# Computed volume per atom and formation energy across crystals of space group F-43m

Calculated values of volume per atom and formation energy are given for 6 crystals of space group F-43m. The calculations used PW91 in VASP. The mean atomic mass is fixed by the formula and does not depend on the calculations.

```
crystal   volume per atom (Å³)  formation energy (eV/atom)  mean atomic mass (u)
VMnCr4O8                  10.8                       -1.86                 31.56
SrCaOsH6                  11.5                       -0.60                 36.00
CaLiZn2                   19.3                       -0.17                 44.44
Mg2SeS                    24.9                       -1.37                 39.91
CaLiSn2                   26.6                       -0.29                 71.11
CaLiPb2                   29.0                       -0.28                115.35
```

As a tendency, a higher mean atomic mass goes with a higher formation energy. For Mg2SeS and SrCaOsH6 the order is different: Mg2SeS has the higher mean atomic mass (39.91 u versus 36.00 u), while its formation energy (-1.37 eV/atom) is lower than that of SrCaOsH6 (-0.60 eV/atom).